Exercise: volume per atom and density of states near the Fermi level across crystals of space group Pm-3n

In this exercise we work with 16 crystals of space group Pm-3n, whose volume per atom and density of states near the Fermi level were computed at the LDA level in GPAW.

| crystal | volume per atom (Å³) | DOS within 0.2 eV of the Fermi level (states/eV per atom) |
|---|---|---|
| W3Si | 14.4 | 0.419 |
| GaMo3 | 14.5 | 0.432 |
| Mo3Si | 14.1 | 0.485 |
| Mo3Ge | 14.4 | 0.511 |
| Cr3Si | 10.9 | 0.668 |
| AgMo3 | 15.1 | 0.759 |
| Zr3Hg | 20.4 | 0.771 |
| V3Rh | 12.8 | 0.827 |
| Ta3Si | 15.9 | 1.033 |
| Zr3Au | 19.6 | 1.063 |
| Nb3Ge | 16.2 | 1.316 |
| V3Pt | 13.1 | 1.322 |
| Ta3Au | 17.0 | 1.379 |
| V3Sn | 14.3 | 1.471 |
| V3Pd | 13.1 | 1.489 |
| V3Ga | 12.8 | 1.811 |

Within this table, density of states near the Fermi level and volume per atom show no clear relation. Compared with measurement, LDA usually gives slightly smaller volumes and therefore slightly higher densities.